Calculated lattice parameter a, elastic constant C11 and minimum optical phonon frequency of crystals with the half-Heusler structure that contain antimony

The table lists the lattice parameter a, elastic constant C11 and minimum optical phonon frequency of 13 crystals with the half-Heusler structure that contain antimony, which we calculate with PET-OMat-S in UPET.

| crystal | a (Å) | C11 (GPa) | min. optical phonon at Γ (cm⁻¹) |
|---|---|---|---|
| MgInSb | 7.0981 | 27.9 | 84.75 |
| CdCuSb | 6.3701 | 103.0 | 98.06 |
| MgAuSb | 6.5273 | 79.7 | 107.87 |
| SrCuSb | 6.8008 | 96.1 | 108.94 |
| LiMgSb | 6.3611 | 54.6 | 127.48 |
| LuPdSb | 6.5192 | 144.7 | 133.67 |
| ScPtSb | 6.3900 | 162.5 | 146.07 |
| LuNiSb | 6.2557 | 203.3 | 155.32 |
| FeNiSb | 5.8681 | 145.2 | 155.88 |
| MgCuSb | 6.2332 | 103.6 | 156.20 |
| TaFeSb | 5.9531 | 323.2 | 173.53 |
| NbFeSb | 5.9614 | 310.3 | 204.70 |
| VFeSb | 5.7875 | 280.8 | 220.64 |

Crystals with a higher minimum optical phonon frequency mostly have a smaller lattice parameter a. A case that does not fit is the comparison of SrCuSb (minimum optical phonon frequency 108.94 cm⁻¹, lattice parameter a 6.8008 Å) with CdCuSb (minimum optical phonon frequency 98.06 cm⁻¹, lattice parameter a 6.3701 Å), where the higher minimum optical phonon frequency is accompanied by a larger lattice parameter a.